# Results for point defects in crystals that contain lanthanum: maximum shift of a host atom, defect formation energy and maximum gap near the Fermi level

The values below were calculated, not measured. They cover maximum shift of a host atom, defect formation energy and maximum gap near the Fermi level for 15 point defects in crystals that contain lanthanum and were obtained with PBEsol in the unnamed plane-wave code.

| crystal | crystal structure | defect | max. shift of a host atom (Å) | defect formation energy (eV) | max. gap near the Fermi level (eV) |
|---|---|---|---|---|---|
| LaY3O6 | P3m1 | O interstitial, cell of 31 atoms | 0.8 | 0.55 | 3.8 |
| La3YO6 | P3m1 | O vacancy (site 5 of 6), cell of 39 atoms | 0.1 | 6.47 | 2.9 |
| LaScO3 | Pnma | O vacancy (5-fold site), cell of 39 atoms | 0.1 | 6.54 | 2.9 |
| LaTaO4 | C2/c | O vacancy (4-fold site), cell of 23 atoms | 0.1 | 6.01 | 2.5 |
| KLaZnH6 | P3m1 | H vacancy (site 2 of 2), cell of 53 atoms | 0.1 | 1.08 | 1.1 |
| Ba2LaTaO6 | R-3 | Li interstitial, cell of 31 atoms | 0.6 | 1.66 | 3.7 |
| La2O3 | P-3m1 | O vacancy (6-fold site), cell of 29 atoms | 0.1 | 6.33 | 3.0 |
| La2Ti2O7 | Cmc2_1 | O vacancy (site 3 of 7), cell of 43 atoms | 0.4 | 5.50 | 2.6 |
| LaScFeBiO6 | R3 | O vacancy (4-fold site), cell of 29 atoms | 1.3 | 4.08 | 0.3 |
| LaCl3 | P6_3/m | Cl vacancy, cell of 23 atoms | 0.1 | 0.55 | 3.7 |
| CsLaS2 | R-3m | Cs vacancy, +2% biaxial strain in the (0001) plane, cell of 27 atoms | 0.1 | 3.51 | 2.6 |
| LiLa2FeO6 | R-3 | La vacancy, cell of 39 atoms | 0.2 | 12.81 | 0.7 |
| La5YO9 | Cm | La vacancy (site 1 of 5), cell of 44 atoms | 1.0 | 12.48 | 3.9 |
| CaLa2S4 | I-42d | La interstitial, cell of 29 atoms | 2.9 | 3.73 | 1.7 |
| LaSc2S4I | P4/mmm | S vacancy, cell of 31 atoms | 0.4 | 3.00 | 1.2 |

The 10 crystals that contain oxygen had a mean defect formation energy of 6.24 eV, the others one of 2.37 eV. The defect formation energy and the maximum gap near the Fermi level did not follow each other in any clear way here. Each defect was neutral, and its energy was calculated for exchange of atoms with the pure elements.